# Crystals of space group P4mm compared by mean nearest-neighbour distance and density

Calculations with PBEsol, run in VASP, provide the mean nearest-neighbour distance and density of the 8 crystals of space group P4mm in the table below. The calculations do not produce the mean atomic mass. It follows from the formula.

```
crystal     mean nearest-neighbour distance (Å)  density (g/cm³)  mean atomic mass (u)
V3ZnCu3Pd                                  2.56              8.5                    64
Al4PtRh2Ru                                 2.56              9.5                    76
Ag2PbAsP                                   2.69              7.5                   106
In5CuAgSn                                  2.97              8.1                   108
MnInCdCu                                   2.76              8.8                    86
ZrNbCN                                     2.21              7.6                    53
TaVSi3Ge                                   2.59              7.7                    65
CoPtIrRu                                   2.59             17.1                   137
```

The mean atomic mass and the mean nearest-neighbour distance tend to rise together: a higher mean atomic mass usually comes with a larger mean nearest-neighbour distance. The tendency does not hold for CoPtIrRu and MnInCdCu. Although CoPtIrRu has a higher mean atomic mass (137 u against 86 u), its mean nearest-neighbour distance is smaller than that of MnInCdCu (2.59 Å against 2.76 Å). The mean nearest-neighbour distance ranges from 2.21 Å for ZrNbCN to 2.97 Å for In5CuAgSn.